VASP was used with MS2 to calculate minimum direct gaps. The calculations cover 20 crystals that contain germanium. The table below gives the results. The calculations start from structures that had already been relaxed with PBE. Mean atomic masses are taken from the chemical formulas. They are not outputs of the calculations.

| crystal | minimum direct gap (eV) | mean atomic mass (u) |
|---|---|---|
| Ge2TeS (Cm) | 0.73 | 76 |
| Si8Ge3Sn (P3m1) | 0.74 | 47 |
| GeTe (R3m) | 0.77 | 100 |
| GeSnO4 (Pmn2_1) | 1.00 | 43 |
| Mg4SiGe (R-3m) | 1.09 | 33 |
| CsNaGeAs2 (Ima2) | 1.21 | 76 |
| In2Ge2O7 (Fd-3m) | 1.39 | 44 |
| In6PtGe2O9 (Fm-3m) | 1.66 | 65 |
| Ge2CSO (Cc) | 1.95 | 41 |
| SiGe3O8 (Immm) | 2.26 | 31 |
| K2Ge2Se5 (P2_1/m) | 2.26 | 69 |
| GeSnO3 (Amm2) | 2.49 | 48 |
| Ge2N2O (Cmc2_1) | 2.96 | 38 |
| GeCO4 (F-43m) | 3.23 | 25 |
| SiGeO4 (P2_12_12) | 3.32 | 27 |
| GeO2 (P6_222) | 3.40 | 35 |
| Si3Ge3N8 (Pm) | 3.45 | 30 |
| ZrHfGe2O8 (P2) | 3.68 | 45 |
| Si5GeN8 (Pm) | 4.46 | 23 |
| TiGeO4 (F-43m) | 4.53 | 31 |

The minimum direct gap is largest for TiGeO4 (4.53 eV) and smallest for Ge2TeS (0.73 eV). The minimum direct gap and the mean atomic mass mostly move in opposite directions. Where the minimum direct gap is larger, the mean atomic mass is usually lower. Compare ZrHfGe2O8 with SiGe3O8. The minimum direct gap is 3.68 eV for ZrHfGe2O8 and 2.26 eV for SiGe3O8, so it is larger for ZrHfGe2O8. The mean atomic mass is 45 u for ZrHfGe2O8 and 31 u for SiGe3O8, which is higher for ZrHfGe2O8. A further exception concerns GeSnO3 and Mg4SiGe. Of the two, GeSnO3 has the larger minimum direct gap: 2.49 eV compared with 1.09 eV. Yet the mean atomic mass of GeSnO3 is higher than that of Mg4SiGe: 48 u compared with 33 u. Of the crystals in the table, 3 contain nitrogen. Their mean minimum direct gap is 3.62 eV. For the rest the mean is 2.10 eV.